Crystals of space group Amm2: calculated density and volume per atom

Table 1 gives calculated values of density and volume per atom for 10 crystals of space group Amm2. The calculations used PET-MAD-S 1.6 and were run in UPET 0.3.1. The mean atomic mass requires no calculation beyond the formula of each crystal.

\begin{tabular}{lrrr}
\hline
crystal & density (g/cm³) & mean atomic mass (u) & volume per atom (Å³) \\
\hline
Al2GaInP4 & 3.5 & 45 & 21.7 \\
MgCd3S4 & 4.1 & 61 & 24.7 \\
Ga4AsP3 & 4.4 & 56 & 20.8 \\
In4AsP3 & 4.9 & 78 & 26.4 \\
Ca2Mg2ScHfGe4 & 5.1 & 64 & 21.0 \\
Zr2SnPbH6 & 6.7 & 51 & 12.7 \\
TaNb5P6 & 7.2 & 69 & 15.9 \\
Al6Cu3IrRu4 & 8.6 & 68 & 13.1 \\
TaNbB2 & 10.8 & 74 & 11.3 \\
Ta2W3C2N3 & 15.4 & 98 & 10.6 \\
\hline
\end{tabular}

Crystals with a larger volume per atom tend to have a lower density. A counterexample is found in In4AsP3 and Al2GaInP4. With 26.4 Å³ against 21.7 Å³, In4AsP3 has the larger volume per atom. With 4.9 g/cm³ against 3.5 g/cm³, its density is still higher than that of Al2GaInP4. A larger volume per atom lowers density, and a heavier mean atomic mass raises it. For In4AsP3 the second effect dominates, with 78 u against 45 u for Al2GaInP4. It is therefore denser than Al2GaInP4.